For 10 crystals of space group P4mm that contain nitrogen we calculated the lattice parameter a, Poisson's ratio, elastic constant C13 and minimum optical phonon frequency with PBEsol, using the unnamed code, and the results are collected in the following table.

| crystal | a (Å) | Poisson's ratio | C13 (GPa) | min. optical phonon at Γ (cm⁻¹) |
|---|---|---|---|---|
| ZrHf2TiN4 | 3.155 | 0.247 | 112.23 | 115 |
| HfV3CN3 | 2.984 | 0.258 | 129.55 | 96 |
| Nb2Cr2CN | 3.039 | 0.261 | 157.71 | 151 |
| ZrTi2TaN4 | 3.079 | 0.261 | 128.86 | 126 |
| Nb2Si2CN | 3.136 | 0.263 | 165.74 | 146 |
| TiMoCN | 3.021 | 0.278 | 158.30 | 128 |
| HfTi2MoN4 | 3.053 | 0.294 | 128.37 | 88 |
| TiTaNb2N4 | 3.052 | 0.308 | 185.62 | 93 |
| HfTaNb2N4 | 3.097 | 0.308 | 185.97 | 66 |
| ZrTaNb2N4 | 3.107 | 0.316 | 190.18 | 67 |

The highest elastic constant C13 belongs to ZrTaNb2N4 (190.18 GPa). The lowest elastic constant C13 belongs to ZrHf2TiN4 (112.23 GPa). The elastic constant C13 and the Poisson's ratio mostly rise together here. Not every pair fits. Nb2Cr2CN has an elastic constant C13 of 157.71 GPa and HfTi2MoN4 one of 128.37 GPa, so the elastic constant C13 of Nb2Cr2CN is higher, but the Poisson's ratio of Nb2Cr2CN is lower: 0.261, compared with 0.294 for HfTi2MoN4.